We calculated the band gap and mean nearest-neighbour distance of 9 single layers that contain selenium with vdW-DF-cx. The calculations were run in SIESTA, and the results are collected in the table below.

| crystal | band gap (eV) | mean nearest-neighbour distance (Å) |
|---|---|---|
| WSeS | 1.831 | 2.47 |
| GaInSe2 | 1.636 | 2.59 |
| GePb3Se4 | 1.315 | 2.76 |
| Ge3Pb5Se8 | 1.254 | 2.72 |
| BiSbSe3 | 0.811 | 2.88 |
| PtSnSe3S | 0.786 | 2.52 |
| ZrHfSe10 | 0.000 | 2.59 |
| Pt3Te2Se4 | 0.000 | 2.60 |
| HfTaSe4 | 0.000 | 2.63 |

Among these crystals the mean nearest-neighbour distance is largest for BiSbSe3 and smallest for WSeS, with values of 2.88 Å and 2.47 Å. No clear connection between the band gap and the mean nearest-neighbour distance can be seen in these data.